The table lists the band gap, mean nearest-neighbour distance and surface energy of 8 films with (11-20) faces, calculated with LDA in VASP 6.6.1.

```
crystal          crystal structure   film  band gap (eV)  mean nearest-neighbour distance (Å)  surface energy (J/m²)
Zn5TeSe4(11-20)                R3m  4.0 Å          2.355                                2.364                   0.40
Mg2SeS(11-20)                  R3m  6.1 Å          2.701                                2.402                   0.66
InAg2(11-20)                   R3m  6.1 Å          0.000                                2.730                   0.87
Al5Ni2(11-20)                 R-3m  4.2 Å          0.000                                2.440                   1.59
Sc2InN3(11-20)                P3m1  3.4 Å          1.427                                1.986                   1.62
HfSiC2(11-20)                 P3m1  8.3 Å          1.221                                1.900                   1.70
WN(11-20)                  WC type  4.3 Å          0.000                                2.084                   2.44
NbAlN2(11-20)                P-3m1  5.8 Å          0.000                                1.953                   2.77
```

The surface energy mostly falls as the mean nearest-neighbour distance rises, being lower in crystals whose mean nearest-neighbour distance is larger. The tendency fails for InAg2(11-20) compared with Zn5TeSe4(11-20): mean nearest-neighbour distance 2.730 Å against 2.364 Å, yet surface energy 0.87 J/m² against 0.40 J/m², so its surface energy is higher despite its larger mean nearest-neighbour distance.